This section reports calculated formation energy, mean nearest-neighbour distance and band gap for 7 crystals that contain calcium. All values come from r2SCAN calculations carried out in VASP 6.6.1.

| crystal | formation energy (eV/atom) | mean nearest-neighbour distance (Å) | band gap (eV) |
|---|---|---|---|
| CaRuO3 (Cmcm) | −2.0436 | 2.059 | 0.000 |
| CaTiO3 (I4/mcm) | −3.4713 | 2.046 | 2.742 |
| CaSn2PbO6 (Fm-3m) | −1.9680 | 2.195 | 2.402 |
| Ba3Ca3AlBiO2 (P-4m2) | −1.5026 | 2.729 | 0.000 |
| CaZn2O3 (I-4m2) | −2.0604 | 2.033 | 1.891 |
| CaCu2Sn2 (P4/nmm) | −0.3084 | 2.734 | 0.000 |
| CaAg3 (Cu3Au type) | −0.1069 | 3.078 | 0.000 |

The mean nearest-neighbour distance ranges from 2.033 Å for CaZn2O3 up to 3.078 Å for CaAg3. As a rule, though not without exceptions, the crystals with a larger mean nearest-neighbour distance are also those with a higher formation energy. CaTiO3 and CaZn2O3 illustrate an exception: the mean nearest-neighbour distance of CaTiO3 (2.046 Å) is larger than that of CaZn2O3 (2.033 Å), but the formation energy of CaTiO3 (−3.4713 eV/atom) is lower than that of CaZn2O3 (−2.0604 eV/atom). The formation energies of CaTiO3 and CaZn2O3, at −3.4713 eV/atom and −2.0604 eV/atom, are well apart, even though their mean nearest-neighbour distances are nearly equal at 2.046 Å and 2.033 Å.